# Computed work function and density of states near the Fermi level of some films with (110) faces that contain lithium

For 14 films with (110) faces that contain lithium, the following table gives the work function and density of states near the Fermi level. All values were calculated with r2SCAN, using GPAW 26.7.0.

```
crystal        crystal structure    film  work function (eV)  DOS within 0.2 eV of the Fermi level (states/eV per atom)
LiGa2Ir(110)             Heusler   6.4 Å                 4.4                                                        0.4
LiPd2Sn(110)             Heusler   8.9 Å                 4.3                                                        0.4
LiRh2As(110)             Heusler   4.1 Å                 4.1                                                        0.6
LiPd2Ge(110)             Heusler   4.2 Å                 4.0                                                        0.4
LiCdPtSn(110)              F-43m   9.2 Å                 4.0                                                        0.3
LiMgPdSn(110)              F-43m   6.8 Å                 3.9                                                        0.4
LiBi(110)                 P4/mmm  14.2 Å                 3.8                                                        0.4
Li2InNi(110)               F-43m   4.3 Å                 3.6                                                        0.4
LiHg(110)              CsCl type   9.2 Å                 3.5                                                        0.4
Li2CdGe(110)             Heusler   9.0 Å                 3.5                                                        0.2
LiAg(110)              CsCl type   8.9 Å                 3.4                                                        0.3
LiLu2Pt(110)             Heusler   9.6 Å                 3.3                                                        0.9
Li(110)                      bcc   7.3 Å                 3.3                                                        0.5
Li2GaAu(110)               F-43m   4.4 Å                 3.2                                                        0.2
```

No crystal in the table exceeds LiGa2Ir(110) in work function, which reaches 4.4 eV there, and none falls below Li2GaAu(110), at 3.2 eV. The density of states near the Fermi level and the work function of these crystals do not appear to be related in any clear way. If we separate the 3 crystals that contain palladium from the rest, we find a mean work function of 4.1 eV for them and of 3.6 eV for the others.